**Comparing crystals that contain indium by mean nearest-neighbour distance and formation energy**

Below are 13 crystals that contain indium with their mean nearest-neighbour distance and formation energy, as calculated in VASP with PBE.

```
crystal	mean nearest-neighbour distance (Å)	formation energy (eV/atom)
ScInSn2 (Heusler)	3.2269	-0.0669
In2Ag9Au (Cmmm)	2.9405	-0.0421
In5Sb2As3 (R3m)	2.7164	-0.1706
In4CoAu (R-3m)	2.6910	-0.0872
Ga2InSb2As (I-4m2)	2.6521	-0.1557
GaIn6As7 (R3m)	2.6369	-0.2430
AlGa3In2As6 (C2)	2.5217	-0.3229
Ga3In2As3P2 (Imm2)	2.4927	-0.2926
Ga3In3SbP5 (Pm)	2.4744	-0.2347
In8P3N5 (P3m1)	2.2867	0.1089
Ba3SrTa2In2O12 (I4mm)	2.1933	-2.6032
ScInO3 (C2/m)	2.0700	-2.4861
ScZn2Al2InO8 (Pm)	1.9584	-2.3757
```

The mean nearest-neighbour distance ranges from 1.9584 Å for ScZn2Al2InO8 up to 3.2269 Å for ScInSn2. On the whole, the mean nearest-neighbour distance and the formation energy go up together: a larger mean nearest-neighbour distance tends to come with a higher formation energy. In5Sb2As3 and In8P3N5 go the other way. Although the mean nearest-neighbour distance of In5Sb2As3 (2.7164 Å) is larger than that of In8P3N5 (2.2867 Å), the formation energy of In5Sb2As3 (-0.1706 eV/atom) is lower than that of In8P3N5 (0.1089 eV/atom).